Computed formation energy, mean nearest-neighbour distance, maximum zone-centre phonon frequency without LO shift and Young's modulus for crystals that contain palladium

We calculated the formation energy, mean nearest-neighbour distance, maximum zone-centre phonon frequency without LO shift and Young's modulus of 14 crystals that contain palladium with MACE-MPA-0, using MACE, and the results are given below.

\begin{tabular}{lrrrr}
\hline
crystal & formation energy (eV/atom) & mean nearest-neighbour distance (Å) & max. phonon at Γ, no LO shift (cm⁻¹) & Young's modulus (GPa) \\
\hline
LaGaInPd (Cmmm) & -0.7199 & 2.7823 & 199.89 & 75.9 \\
CoNi2Pd (R3m) & 0.0855 & 2.5098 & 261.25 & 237.9 \\
Co5Pd3Si8 (Cm) & -0.5305 & 2.2951 & 388.78 & 184.7 \\
Ni3Pd2Pt3Si4 (Pm) & -0.5915 & 2.3494 & 409.76 & 106.4 \\
TiCdPd2 (P4/mmm) & -0.5242 & 2.7487 & 195.71 & 87.7 \\
MnFeCo3Pd3 (P2/m) & -0.0044 & 2.6031 & 225.86 & 191.6 \\
Ag3Pd3Sn2 (Pmm2) & -0.2547 & 2.8479 & 157.27 & 66.7 \\
ZnAlPd (half-Heusler) & -0.4170 & 2.5758 & 223.78 & 32.8 \\
PdIr3SiGe (Pmma) & -0.2132 & 2.4950 & 355.68 & 183.0 \\
TaPd5 (F-43m) & -0.0704 & 2.7338 & 334.70 & 180.6 \\
TiPdSi2 (Pmc2\_1) & -0.4858 & 2.4524 & 344.05 & 67.9 \\
In3Au2PdSn6 (Cm) & -0.0965 & 2.8654 & 148.31 & 22.4 \\
CuPdIr4 (P4/mmm) & 0.7512 & 2.5848 & 232.83 & 157.6 \\
CoPdRu2Si8 (R3m) & -0.3030 & 2.3881 & 361.24 & 32.4 \\
\hline
\end{tabular}

The mean nearest-neighbour distance ranged from 2.2951 Å for Co5Pd3Si8 to 2.8654 Å for In3Au2PdSn6. As a tendency, crystals with a larger mean nearest-neighbour distance showed a lower maximum zone-centre phonon frequency without LO shift. TaPd5 and ZnAlPd went against this. TaPd5 had the larger mean nearest-neighbour distance, 2.7338 Å against 2.5758 Å, but its maximum zone-centre phonon frequency without LO shift, 334.70 cm⁻¹, was higher than the 223.78 cm⁻¹ of ZnAlPd. With almost equal mean nearest-neighbour distance (2.7487 Å for TiCdPd2, 2.7338 Å for TaPd5), the two differed clearly in maximum zone-centre phonon frequency without LO shift, at 195.71 cm⁻¹ and 334.70 cm⁻¹.